**Computed minimum direct gap, ionisation energy and electron affinity for films with (11-20) faces**

The table below lists the minimum direct gap, ionisation energy and electron affinity of 10 films with (11-20) faces, as calculated with PBEsol in SIESTA. Prior to these calculations, the crystal structures had been relaxed with LDA.

```
crystal          crystal structure   film  minimum direct gap (eV)  ionisation energy (eV)  electron affinity (eV)
LiNbO3(11-20)                  R3c  5.1 Å                    3.512                   6.564                    3.05
Zn5TeSe4(11-20)                R3m  8.0 Å                    2.159                   5.598                    3.44
GaP(11-20)                wurtzite  7.6 Å                    1.831                   5.469                    3.76
CdHgTeSe(11-20)               P3m1  6.6 Å                    1.643                   5.410                    3.77
NaNbO3(11-20)                  R3c  5.4 Å                    3.348                   5.401                    2.08
In3AsP2(11-20)                P3m1  4.2 Å                    2.025                   5.242                    3.52
GaAuTe2(11-20)                P3m1  8.8 Å                    0.995                   4.936                    4.06
In4As3N(11-20)                 R3m  6.1 Å                    0.534                   4.747                    4.31
BaCa2Sb2(11-20)              P-3m1  5.1 Å                    1.852                   3.298                    1.56
Y2ScInN4(11-20)               R-3m  5.0 Å                    0.285                   3.012                    2.73
```

At the upper end of the range, LiNbO3(11-20) reaches a minimum direct gap of 3.512 eV. At the lower end stands Y2ScInN4(11-20), with 0.285 eV. Where the ionisation energy is higher, the minimum direct gap is usually larger too.

One departure from the trend concerns GaP(11-20) and NaNbO3(11-20). With an ionisation energy of 5.469 eV, GaP(11-20) lies above NaNbO3(11-20) at 5.401 eV, but its minimum direct gap, 1.831 eV, is smaller than that of NaNbO3(11-20), 3.348 eV. Taking separately the 3 crystals that contain indium, one obtains a mean minimum direct gap of 0.948 eV. The other crystals give a mean of 2.191 eV.